**Point defects in crystals that contain zirconium: computed maximum shift of a host atom and defect formation energy**

The maximum shift of a host atom and defect formation energy given below were computed for 10 point defects in crystals that contain zirconium at the SevenNet-0 level, with SevenNet 0.13.0 used for all runs.

| crystal | crystal structure | defect | max. shift of a host atom (Å) | defect formation energy (eV) |
|---|---|---|---|---|
| ZrHfO4 | I4_1/a | Zr vacancy, cell of 23 atoms | 0.568 | 15.155 |
| ZrTiC2 | R-3m | O interstitial, cell of 29 atoms | 0.357 | −0.116 |
| Zr2N | P4_2/mnm | O interstitial, cell of 25 atoms | 0.295 | −4.591 |
| Ba2ZrSnO6 | Fm-3m | O vacancy, cell of 39 atoms | 0.268 | 4.536 |
| ZrHfAl4C5 | R3m | Hf-on-Al antisite (site 2 of 4), cell of 33 atoms | 0.157 | −0.689 |
| Zr3HfO8 | Amm2 | O vacancy (site 4 of 6), cell of 23 atoms | 0.156 | 6.051 |
| ZrOs2 | P6_3/mmc | Zr-on-Os antisite (6-fold site), cell of 36 atoms | 0.095 | 1.724 |
| ZrRu2 | P6_3/mmc | Ru vacancy (site 2 of 2), cell of 35 atoms | 0.093 | 1.871 |
| Zr2HfTiSi4 | Pm | Ti-on-Zr antisite (site 2 of 2), cell of 32 atoms | 0.081 | 0.352 |
| ScZrTaO6 | P4_2nm | Sc-on-Zr antisite, cell of 36 atoms | 0.065 | 1.262 |

The values of maximum shift of a host atom show no clear dependence on defect formation energy here. Of the crystals listed, 4 contain oxygen. Their mean defect formation energy is 6.751 eV, against −0.242 eV for the remainder. Only neutral defects are considered. Their energies are for atoms exchanged with the pure elements.